### Calculated maximum gap near the Fermi level, substitution energy and distance to the site's neighbours of cadmium-doped crystals

For 14 cadmium-doped crystals, the maximum gap near the Fermi level, substitution energy and distance to the site's neighbours were calculated with PBEsol. The calculations were performed with VASP, and the results are collected in the table.

```
crystal	crystal structure	defect	max. gap near the Fermi level (eV)	substitution energy (eV)	mean distance to neighbours (Å)
AlGaCu2O4	P-3m1	Cd-doped, cell of 32 atoms	1.29	3.958	2.165
MgZnO2	Cm	Cd-doped, cell of 24 atoms	1.36	3.542	2.168
GaInCu2O4	P-3m1	Cd-doped, cell of 32 atoms	0.64	1.924	2.231
ScAlN2	Cm	Cd-doped, +1.5% biaxial strain in the (10-10) plane, cell of 36 atoms	2.58	4.491	2.262
YAlO3	Imma	Cd-doped, cell of 40 atoms	4.26	8.185	2.337
ZnS	R3m	Cd-doped, cell of 30 atoms	1.98	0.517	2.489
ZnGa2S4	I-4	Cd-doped, cell of 35 atoms	2.32	0.437	2.504
Ga3InP4	R3m	Cd-doped, +3% biaxial strain in the (0001) plane, cell of 32 atoms	0.61	1.267	2.524
AlInP2	P-4m2	Cd-doped, cell of 32 atoms	1.52	1.739	2.528
ZnSiAs2	I-42d	Cd-doped, cell of 32 atoms	1.00	0.435	2.571
Al3InAs3P	Cm	Cd-doped, cell of 32 atoms	1.24	1.002	2.591
MgTiBi2S6	R3	Cd-doped, cell of 30 atoms	0.79	0.513	2.713
KInTe2	I4/mcm	Cd-doped, cell of 32 atoms	0.99	0.854	2.855
Bi2Sb2Te5Se	–	Cd-doped, sheet, cell of 20 atoms	0.81	0.299	3.050
```

In general, a higher substitution energy is accompanied by a smaller distance to the site's neighbours. This trend is not followed by Cd-doped Al3InAs3P and Cd-doped ZnGa2S4. For Cd-doped Al3InAs3P, the substitution energy is 1.002 eV and the distance to the site's neighbours is 2.591 Å, while for Cd-doped ZnGa2S4 they are 0.437 eV and 2.504 Å. Thus the substitution energy of Cd-doped Al3InAs3P is higher, but its distance to the site's neighbours is larger. The largest distance to the site's neighbours in the table is found for Cd-doped Bi2Sb2Te5Se, at 3.050 Å, and the smallest for Cd-doped AlGaCu2O4, at 2.165 Å. Only neutral defects were considered, with energies referenced to the pure elements as the source and sink of atoms.